The volume per atom and elastic constant C44 of crystals that contain antimony

For 20 crystals that contain antimony we tabulate the volume per atom and elastic constant C44. These are computed results, obtained with PBE using VASP.

```
crystal                volume per atom (Å³)  C44 (GPa)
NbFeSb (half-Heusler)                  17.6      65.74
Nb2MnCoSb2 (R3m)                       17.8      87.42
MoSb (WC type)                         20.0     125.22
ScPdSb (half-Heusler)                  21.6      55.28
ScPtSb (half-Heusler)                  21.8      61.95
YPtSb (half-Heusler)                   24.1      48.44
Ga5SbAs4 (R3m)                         25.0      33.06
Al4SbAs3 (R3m)                         25.1      31.80
Al2SbP (P-4m2)                         25.2      45.01
RhSb3 (Im-3)                           25.7      45.84
In5SbAsP3 (R3m)                        29.0      22.91
NaHgSb (P6_3/mmc)                      30.4       4.02
Al3Ga2InSb6 (P31m)                     31.1      21.42
Al2GaInSb4 (P-4m2)                     31.6      32.61
Al2GaIn2Sb5 (R3m)                      32.6      20.81
In2SbAs (P3m1)                         33.0      17.41
InAlSb2 (P-4m2)                        33.2      29.95
InAlSb2 (P3m1)                         33.2      18.83
InAlSb2 (R3m)                          33.2      20.93
AlGaIn4Sb6 (P3m1)                      34.4      18.63
```

- The elastic constant C44 and the volume per atom tend to move in opposite directions: a higher elastic constant C44 mostly goes with a smaller volume per atom.
- Compare InAlSb2 (P-4m2) with NaHgSb. The elastic constant C44 is 29.95 GPa for InAlSb2 (P-4m2) and 4.02 GPa for NaHgSb, so InAlSb2 (P-4m2) has the higher elastic constant C44, but its volume per atom is larger: 33.2 Å³ against 30.4 Å³.
- Compare also Al2GaInSb4 with In5SbAsP3. Of the two, Al2GaInSb4 has the higher elastic constant C44, 32.61 GPa as opposed to 22.91 GPa, and yet the larger volume per atom, 31.6 Å³ as opposed to 29.0 Å³.